Effective electron mass and band gap in crystals that contain aluminium

Using GPAW and the RPBE method, we computed the effective electron mass and band gap for 6 crystals that contain aluminium, and the table gathers them in one place. The crystal structures used here had been relaxed beforehand with a different method, PBE. The mean atomic mass in the table is not a result of the calculations. It follows directly from the chemical formula.

```
crystal,electron mass (mₑ),band gap (eV),mean atomic mass (u)
AlInAs2 (R3m),0.04,0.51,73
AlInO3 (R32),0.26,2.42,38
Al2GaAsP2 (Cm),0.28,1.68,43
Sc5AlN6 (P31m),0.48,0.82,28
YAlO3 (R32),0.50,4.28,33
Mg4NbAlO8 (I-4),4.92,3.67,25
```

There is a general tendency in the table for a larger effective electron mass to go along with a larger band gap. The tendency does not hold everywhere. Compared with AlInO3, Sc5AlN6 has a larger effective electron mass (0.48 mₑ against 0.26 mₑ) but a smaller band gap (0.82 eV against 2.42 eV). The 3 crystals that contain oxygen have a mean band gap of 3.46 eV, while the rest average 1.00 eV. The largest band gap belongs to YAlO3 (4.28 eV), while AlInAs2 has the smallest (0.51 eV). With RPBE, calculated band gaps usually come out smaller than those found in measurements.